### Results for hafnium-doped crystals: change in volume per atom and distance to the site's neighbours

Each of the 13 hafnium-doped crystals in the table has been treated with GFN1-xTB in tblite, and the change in volume per atom and distance to the site's neighbours given there are the results of these calculations.

| crystal | crystal structure | defect | change in volume (%) | mean distance to neighbours (Å) |
|---|---|---|---|---|
| TiN | rock salt | Hf-doped, cell of 32 atoms | 0.2 | 2.14 |
| Ti3CN2 | Immm | Hf-doped, cell of 30 atoms | 0.9 | 2.18 |
| TiSi3C4 | P-4m2 | Hf-doped, cell of 32 atoms | 2.4 | 2.19 |
| TiVCN | R3m | Hf-doped, cell of 28 atoms | 1.2 | 2.19 |
| Ti2CN | R-3m | Hf-doped, cell of 28 atoms | 1.0 | 2.20 |
| TiC | rock salt | Hf-doped, cell of 32 atoms | 1.3 | 2.24 |
| Ti8C5 | R-3m | Hf-doped, cell of 26 atoms | 1.3 | 2.31 |
| TiS2 | Fd-3m | Hf-doped, cell of 48 atoms | 1.3 | 2.49 |
| InAs | zinc blende | Hf-doped, cell of 54 atoms | -0.2 | 2.51 |
| ZrSe2 | Pca2_1 | Hf-doped, cell of 24 atoms | 0.6 | 2.77 |
| W | bcc | Hf-doped, cell of 32 atoms | 1.3 | 2.89 |
| Nb | bcc | Hf-doped, cell of 32 atoms | 1.1 | 3.02 |
| Ti | Cmmm | Hf-doped, +3% biaxial strain in the (10-10) plane, cell of 36 atoms | 0.6 | 3.08 |

Within this set, Hf-doped Ti shows the largest distance to the site's neighbours and Hf-doped TiN the smallest. The distance to the site's neighbours gives little indication of the change in volume per atom here. A close match in distance to the site's neighbours does not guarantee a similar change in volume per atom. For Hf-doped Ti3CN2 and Hf-doped TiSi3C4, the distance to the site's neighbours is 2.18 Å and 2.19 Å, whereas the change in volume per atom is 0.9 % and 2.4 %. Splitting the table, one finds a mean distance to the site's neighbours of 2.22 Å among the 6 crystals that contain carbon and of 2.70 Å among the others.